Table 1 lists the volume per atom, transverse speed of sound, elastic constant C12 and longitudinal speed of sound of 9 crystals of the Cu3Au type, calculated at the PBE level with VASP 6.6.1.

\begin{tabular}{lrrrr}
\hline
crystal & volume per atom (Å³) & transverse speed of sound (km/s) & C12 (GPa) & longitudinal speed of sound (km/s) \\
\hline
ScIn3 & 23.40 & 1.76 & 41.38 & 3.51 \\
Ag3Hg & 18.94 & 1.38 & 72.98 & 3.10 \\
LaPd3 & 18.92 & 2.14 & 80.97 & 4.12 \\
LiPd3 & 14.59 & 2.11 & 106.81 & 4.37 \\
Ni3Sn & 13.02 & 2.88 & 126.30 & 5.34 \\
Co3Rh & 11.89 & 3.11 & 163.77 & 5.78 \\
ScIr3 & 15.35 & 2.61 & 202.47 & 4.87 \\
PtRu3 & 14.19 & 3.59 & 202.70 & 6.13 \\
NbIr3 & 15.07 & 3.32 & 214.59 & 5.65 \\
\hline
\end{tabular}

ScIn3 shows the largest volume per atom in the set, 23.40 Å³, and Co3Rh the smallest, 11.89 Å³. With few exceptions, the longitudinal speed of sound is lower where the volume per atom is larger. One departure from this trend involves ScIn3 and Ag3Hg: although the volume per atom of ScIn3 is larger (23.40 Å³ versus 18.94 Å³), its longitudinal speed of sound, 3.51 km/s, is higher than that of Ag3Hg, 3.10 km/s.